### Calculated maximum atomic spin moment and gap between filled and empty levels of point defects in crystals that contain sulfur

The table lists 8 point defects in crystals that contain sulfur with their maximum atomic spin moment and gap between filled and empty levels. All values were calculated with r2SCAN in the unnamed plane-wave code. The crystal structures were relaxed beforehand with another method, r2SCAN+rVV10.

| crystal | crystal structure | defect | max. spin moment of an atom (μB) | gap between filled and empty levels (eV) |
|---|---|---|---|---|
| HfS2 | CdI2 type | Re-doped, cell of 27 atoms | 1.895 | 0.876 |
| SiS2 | Ibam | Bi-doped, cell of 48 atoms | 0.273 | 0.387 |
| Sb2S3 | Pnma | Ni-doped, cell of 40 atoms | 0.712 | 0.362 |
| PdGeS3 | C2/m | Bi-doped, cell of 30 atoms | 0.256 | 0.261 |
| CrSBr | Pmmn | Cr vacancy, cell of 35 atoms | 2.775 | 0.167 |
| PdSeS | P2_1/c | N-doped, cell of 24 atoms | 0.344 | 0.034 |
| ZrS2 | CdI2 type | Mo-doped, cell of 27 atoms | 1.482 | 0.000 |
| SnS2 | P6_3mc | Zn-doped, cell of 24 atoms | 0.251 | 0.000 |

Here the gap between filled and empty levels and the maximum atomic spin moment seem unrelated. Neither tracks the other in a clear way.